# Table of minimum direct gap and ionisation energy for films with (100) faces

Using VASP 6.6.1 with r2SCAN, the minimum direct gap and ionisation energy were calculated for 9 films with (100) faces. The table shows the results. Structures were not relaxed with the method used here but earlier, with PBEsol.

| crystal | crystal structure | film | minimum direct gap (eV) | ionisation energy (eV) |
|---|---|---|---|---|
| MgGeO3(100) | C2/m | 18.5 Å | 3.536 | 8.30 |
| AlPS4(100) | I-4 | 5.5 Å | 3.296 | 6.42 |
| HfO2(100) | – | 7 Å, O at the surface | 4.306 | 6.07 |
| ZnNiAs2Te2(100) | Pmn2_1 | 4.3 Å | 0.800 | 5.07 |
| LiSbTe2(100) | P-42_1m | 14.6 Å | 0.880 | 4.98 |
| Si3Sn(100) | Pmma | 5.9 Å, H-capped | 1.466 | 4.93 |
| ZrHfO4(100) | Pmmn | 5.4 Å | 3.013 | 4.88 |
| AlGa4As5(100) | I-4 | 18.0 Å | 1.282 | 4.67 |
| Si5C(100) | I-4m2 | 5.3 Å, H-capped | 0.439 | 4.24 |

Of all the crystals listed, MgGeO3(100) has the highest ionisation energy (8.30 eV) and Si5C(100) the lowest (4.24 eV). On the whole, the minimum direct gap is larger where the ionisation energy is higher. Against this tendency, ZnNiAs2Te2(100) has a higher ionisation energy than ZrHfO4(100) (5.07 eV against 4.88 eV) and still a smaller minimum direct gap (0.800 eV against 3.013 eV).